For this table we took 6 crystals of space group I4mm and ran PBE calculations in the unnamed plane-wave code to get their formation energy and mean nearest-neighbour distance. Mean atomic mass was taken straight from the formula rather than from the calculations.

| crystal | mean atomic mass (u) | formation energy (eV/atom) | mean nearest-neighbour distance (Å) |
|---|---|---|---|
| ZrWO5 | 51 | −2.566 | 1.88 |
| LaNi2SiBi | 99 | −0.559 | 2.54 |
| TiWO5 | 45 | −2.412 | 1.86 |
| ZrTi3NbN5 | 40 | −1.532 | 2.12 |
| HfWO5 | 63 | −2.581 | 1.88 |
| ScGaInAs3 | 76 | −0.418 | 2.68 |

Crystals whose formation energy was higher usually had a mean nearest-neighbour distance that was larger as well, with some exceptions. An exception we marked was TiWO5. Its formation energy of −2.412 eV/atom was higher than the −2.581 eV/atom of HfWO5, but its mean nearest-neighbour distance of 1.86 Å came out smaller than the 1.88 Å of HfWO5. Looking down the mean nearest-neighbour distance column, ScGaInAs3 came out on top with 2.68 Å, while TiWO5 was at the other end with 1.86 Å.